Using the unnamed code at the PBEsol level, we computed the change in volume per atom and density of states near the Fermi level of 10 point defects in crystals that contain niobium. The table collects these results.

\begin{tabular}{lrrrr}
\hline
crystal & crystal structure & defect & change in volume (\%) & DOS within 0.4 eV of the Fermi level (states/eV per atom) \\
\hline
Nb3In & Pm-3n & Ga-doped, cell of 32 atoms & -0.90 & 1.285 \\
NbAl6W & P4/mmm & 8.33\% Zn & -0.74 & 0.329 \\
TiNb2N3 & Cmcm & V-doped, cell of 24 atoms & -0.70 & 0.354 \\
NbRu3 & Cu3Au type & 4.17\% Co & -0.69 & 1.093 \\
Nb & bcc & 3.12\% As & -0.61 & 1.207 \\
NbPt2Si3 & Pmc2\_1 & Ta-doped, cell of 24 atoms & -0.04 & 0.300 \\
Nb4C3 & R-3m & B-doped, cell of 28 atoms & 0.52 & 0.392 \\
Nb2AlC & P6\_3/mmc & 12.5\% Sn & 1.03 & 0.364 \\
NbCrW2N4 & P3m1 & 4.17\% S & 1.99 & 0.450 \\
NbB2 & P6/mmm & 12.5\% Al & 9.42 & 0.339 \\
\hline
\end{tabular}

For these crystals, the change in volume per atom and the density of states near the Fermi level appear to vary independently of each other. With a change in volume per atom of -0.70 % and -0.69 %, V-doped TiNb2N3 and NbRu3 with 4.17% Co are almost alike in this respect. Their density of states near the Fermi level is not: 0.354 states/eV per atom against 1.093 states/eV per atom.